# Properties of sheets that contain sulfur: electron affinity and minimum direct gap

In the following table, 7 sheets that contain sulfur are compared by their electron affinity and minimum direct gap, as calculated with HSE06 in VASP. The geometries come from an earlier relaxation with PBE+D3(BJ).

```
crystal                              form  electron affinity (eV)  minimum direct gap (eV)
TiS3                             2 layers                   4.720                      1.1
WS2                 turned 180°, S over W                   3.725                      2.4
Al2Cu2Bi2S3Cl8                   2 layers                   4.724                      2.3
GaInSeS                          2 layers                   4.301                      2.1
InS             parallel, S over a hollow                   4.368                      2.3
HfTiS4                           2 layers                   5.458                      1.1
HfSnSe2S2                        2 layers                   6.206                      1.1
```

As a rule, though with some exceptions, the minimum direct gap is smaller for crystals whose electron affinity is larger. Compared with GaInSeS, Al2Cu2Bi2S3Cl8 has a larger electron affinity (4.724 eV versus 4.301 eV) but a larger minimum direct gap (2.3 eV versus 2.1 eV), contrary to the general pattern. The largest electron affinity belongs to HfSnSe2S2 (6.206 eV), the smallest to WS2 (3.725 eV).